## Crystals of two elements: Fermi velocities

We run PBE calculations in PySCF on 8 crystals of two elements and collect their Fermi velocities in the table below. The mean atomic mass in the table doesn't come from the calculations. We get it straight from the formula.

```json
[
  {"crystal": "InAg", "structure": "R-3m", "mean atomic mass (u)": 111.34, "mean Fermi velocity (×10⁵ m/s)": 12.224},
  {"crystal": "Si2Sn", "structure": "antifluorite", "mean atomic mass (u)": 58.29, "mean Fermi velocity (×10⁵ m/s)": 10.729},
  {"crystal": "AgSn3", "structure": "Cu3Au type", "mean atomic mass (u)": 116.00, "mean Fermi velocity (×10⁵ m/s)": 8.601},
  {"crystal": "MgB2", "structure": "P6/mmm", "mean atomic mass (u)": 15.31, "mean Fermi velocity (×10⁵ m/s)": 8.591},
  {"crystal": "NiSi2", "structure": "fluorite", "mean atomic mass (u)": 38.29, "mean Fermi velocity (×10⁵ m/s)": 6.882},
  {"crystal": "LaSb", "structure": "rock salt", "mean atomic mass (u)": 130.34, "mean Fermi velocity (×10⁵ m/s)": 6.031},
  {"crystal": "BaSb2", "structure": "P6/mmm", "mean atomic mass (u)": 126.95, "mean Fermi velocity (×10⁵ m/s)": 5.344},
  {"crystal": "AlFe3", "structure": "Fm-3m", "mean atomic mass (u)": 48.63, "mean Fermi velocity (×10⁵ m/s)": 2.620}
]
```

InAg has the highest Fermi velocity in the table, 12.224 ×10⁵ m/s, and AlFe3 has the lowest, 2.620 ×10⁵ m/s. We find no clear link between mean atomic mass and Fermi velocity across this table.